The densities of states near the Fermi level shown here for 9 crystals that contain oxygen were not measured but calculated, with PBEsol as implemented in GPAW. These calculations were performed on structures relaxed in advance with PBE. The mean atomic mass required no calculation of the crystal and was obtained from the formula alone.

| crystal | structure | mean atomic mass (u) | DOS within 0.2 eV of the Fermi level (states/eV per atom) |
|---|---|---|---|
| V2O5 | Cmmm | 25.98 | 0.19 |
| ZrMoO4F2 | Pmmm | 36.15 | 0.24 |
| YTiO3 | cubic perovskite | 36.95 | 0.39 |
| Y2MnCrO6 | P-6m2 | 38.07 | 0.25 |
| Ti3GeS4O | P-6m2 | 40.05 | 0.69 |
| CaFe2PbO6 | P4/mmm | 45.50 | 0.23 |
| CaHfRu2O6 | R32 | 51.67 | 0.66 |
| ZnSnO2 | P-4m2 | 54.02 | 0.06 |
| BiFeO3 | R3c | 62.56 | 0.59 |

The values in the table gave no indication that the density of states near the Fermi level depended on the mean atomic mass in a systematic way. The highest density of states near the Fermi level in the table was found for Ti3GeS4O (0.69 states/eV per atom), the lowest for ZnSnO2 (0.06 states/eV per atom).